# Calculated formation energy, mean nearest-neighbour distance and density for crystals of space group I4_1md

For 9 crystals of space group I4_1md, formation energy, mean nearest-neighbour distance and density were calculated with PBE in Quantum ESPRESSO and are given in the table.

| crystal | formation energy (eV/atom) | mean nearest-neighbour distance (Å) | density (g/cm³) |
|---|---|---|---|
| TaMoSi2Ge2 | -0.26 | 2.69 | 8.80 |
| HfSnO4 | -2.53 | 2.09 | 7.85 |
| NbAs | -0.68 | 2.63 | 7.84 |
| HfGeO4 | -2.46 | 1.93 | 7.69 |
| CrMoB2 | -0.49 | 2.03 | 7.48 |
| HfVO4 | -2.86 | 1.95 | 7.14 |
| TaAlO4 | -2.87 | 1.92 | 7.09 |
| LaMgGe | -0.55 | 2.87 | 5.01 |
| TiSiO4 | -2.74 | 1.80 | 4.14 |

In most pairs of crystals, the one with the higher formation energy also had the larger mean nearest-neighbour distance. CrMoB2 and NbAs did not fit the tendency. CrMoB2 had the higher formation energy, -0.49 eV/atom against -0.68 eV/atom, and still the smaller mean nearest-neighbour distance, 2.03 Å against 2.63 Å. The highest formation energy was found for TaMoSi2Ge2, at -0.26 eV/atom. The lowest formation energy was that of TaAlO4, at -2.87 eV/atom.